This memo covers 9 crystals with the zinc-blende structure. For each one the table gives elastic constant C12 and minimum direct gap, as calculated with AM05 in VASP.

| crystal | C12 (GPa) | minimum direct gap (eV) |
|---|---|---|
| CdSe | 43 | 0.559 |
| CdTe | 33 | 0.686 |
| CdS | 51 | 1.109 |
| ZnS | 61 | 2.173 |
| BSb | 61 | 2.706 |
| BAs | 71 | 3.231 |
| AlN | 158 | 4.130 |
| SiC | 138 | 4.448 |
| BeS | 63 | 5.567 |

Sorting by minimum direct gap mostly sorts by elastic constant C12 as well: crystals with a larger minimum direct gap generally show a higher elastic constant C12. Compare BeS with AlN: BeS has the larger minimum direct gap, 5.567 eV against 4.130 eV, and still its elastic constant C12 is lower, 63 GPa against 158 GPa. Of all the crystals listed, AlN has the highest elastic constant C12 (158 GPa) and CdTe the lowest (33 GPa).